Results for arsenic-doped crystals that contain selenium: change in volume per atom and distance to the site's neighbours

For 12 arsenic-doped crystals that contain selenium, change in volume per atom and distance to the site's neighbours were calculated with GFN1-xTB in tblite. The table sums up what came out.

```
crystal    crystal structure                                                                defect  change in volume (%)  mean distance to neighbours (Å)
MoSeS                  P-3m1                                            As-doped, cell of 24 atoms                  −3.5                            2.615
WMo3TeSe7                 Cm                                            As-doped, cell of 24 atoms                  −3.3                            2.605
WMo2Se6                   Cm                                            As-doped, cell of 27 atoms                  −3.3                            2.566
WSe2                P6_3/mmc                                            As-doped, cell of 24 atoms                  −3.0                            2.523
W3MoSe3S5                 Cm                                            As-doped, cell of 24 atoms                  −2.9                            2.540
W4Se5S3                   Cm                                            As-doped, cell of 24 atoms                  −2.8                            2.545
WMoSe3S                 P3m1    As-doped, −2% biaxial strain in the (0001) plane, cell of 24 atoms                  −2.3                            2.556
W3MoSe4S4              P-6m2                                            As-doped, cell of 36 atoms                  −1.8                            2.611
W4Se7S                  P3m1                                            As-doped, cell of 36 atoms                  −1.8                            2.531
WSeS                   P-3m1  As-doped, +1.5% biaxial strain in the (0001) plane, cell of 24 atoms                  −1.7                            2.525
Be4Te3Se               P-43m                                            As-doped, cell of 32 atoms                  −1.7                            2.264
BeSe                wurtzite    As-doped, −3% biaxial strain in the (0001) plane, cell of 36 atoms                   0.2                            2.195
```

Of all the crystals listed, As-doped MoSeS has the largest distance to the site's neighbours (2.615 Å) and As-doped BeSe the smallest (2.195 Å). Sorting by distance to the site's neighbours mostly sorts by change in volume per atom in reverse: crystals with a larger distance to the site's neighbours generally show a smaller change in volume per atom.

Compare As-doped W3MoSe4S4 with As-doped WSe2: As-doped W3MoSe4S4 has the larger distance to the site's neighbours, 2.611 Å against 2.523 Å, and still its change in volume per atom is larger, −1.8 % against −3.0 %. For As-doped WMo3TeSe7 and As-doped W3MoSe4S4 the distance to the site's neighbours is almost equal (2.605 Å vs. 2.611 Å), whereas the change in volume per atom is clearly different (−3.3 % vs. −1.8 %).